# Crystals that contain indium compared by density, mean nearest-neighbour distance and formation energy

For 15 crystals that contain indium, the table gives density, mean nearest-neighbour distance and formation energy as calculated with SevenNet-l3i5 in SevenNet. The mean atomic mass is not a result of the calculations but follows directly from the formula.

```
crystal,structure,mean atomic mass (u),density (g/cm³),mean nearest-neighbour distance (Å),formation energy (eV/atom)
Mg4NbInO8,I-4,30.92,3.624,1.924,-2.3489
LuGa4In3O12,R3,49.52,6.811,2.027,-1.8541
GaInAg2O4,P2/m,58.03,6.894,2.077,-1.1225
In5AsN4,Imm2,70.50,6.445,2.237,0.1064
MgIn2N2,R-3m,56.39,6.265,2.265,-0.1769
Ti2InN,R3m,56.14,6.372,2.321,-1.0962
In2Cu2SeS3,C2,66.49,4.886,2.383,-0.4797
AlGaInP3,C222_1,50.74,3.718,2.422,-0.4222
Al2In2As3P,Pmm2,67.42,4.359,2.499,-0.3822
InPt5P,P4/mmm,160.17,16.434,2.563,-0.4500
AlInSe3,R-3c,75.74,5.257,2.592,-0.5090
Ga3In2Sb5,R3m,104.76,5.326,2.734,-0.1128
InAu2,P6_3/mmc,169.59,14.313,2.833,-0.1254
GaInTeSe,P2/m,97.78,6.001,2.853,-0.3105
In8CdAu,C222,122.79,7.651,2.903,-0.0651
```

Crystals with a higher mean atomic mass mostly have a larger mean nearest-neighbour distance as well, though not without exceptions. Against the trend, the mean nearest-neighbour distance of In5AsN4 (2.237 Å) is smaller than that of AlGaInP3 (2.422 Å), even though the mean atomic mass of In5AsN4 is higher, 70.50 u against 50.74 u. InPt5P and GaInTeSe also go against the tendency. The mean atomic mass of InPt5P is higher, 160.17 u compared with 97.78 u, but the mean nearest-neighbour distance of InPt5P is smaller, 2.563 Å compared with 2.853 Å.